Values of ionisation energy, minimum direct gap and electron affinity are given for 6 films with (001) faces. All were obtained from LDA calculations performed with VASP 6.6.1. Before these calculations, the structures had been relaxed with HSE06.

| crystal | crystal structure | film | ionisation energy (eV) | minimum direct gap (eV) | electron affinity (eV) |
|---|---|---|---|---|---|
| Ca2PN3(001) | Cmce | 5.6 Å | 4.41 | 2.17 | 2.246 |
| Sr5TeSe4(001) | I4/m | 12.6 Å | 4.77 | 2.01 | 2.763 |
| TlCl(001) | rock salt | 12.7 Å | 5.83 | 2.83 | 2.997 |
| Bi2SO2(001) | Pnnm | 7.6 Å | 5.24 | 1.69 | 3.605 |
| GeN2(001) | Pa-3 | 4.7 Å | 5.47 | 1.71 | 4.226 |
| RhSbS(001) | P2_13 | 6.0 Å | 5.08 | 0.31 | 4.766 |

The electron affinity ranges from 2.246 eV for Ca2PN3(001) to 4.766 eV for RhSbS(001). In general, the minimum direct gap is smaller where the electron affinity is larger. TlCl(001) departs from this tendency: its electron affinity is larger than that of Ca2PN3(001) (2.997 eV against 2.246 eV), yet its minimum direct gap is larger (2.83 eV against 2.17 eV).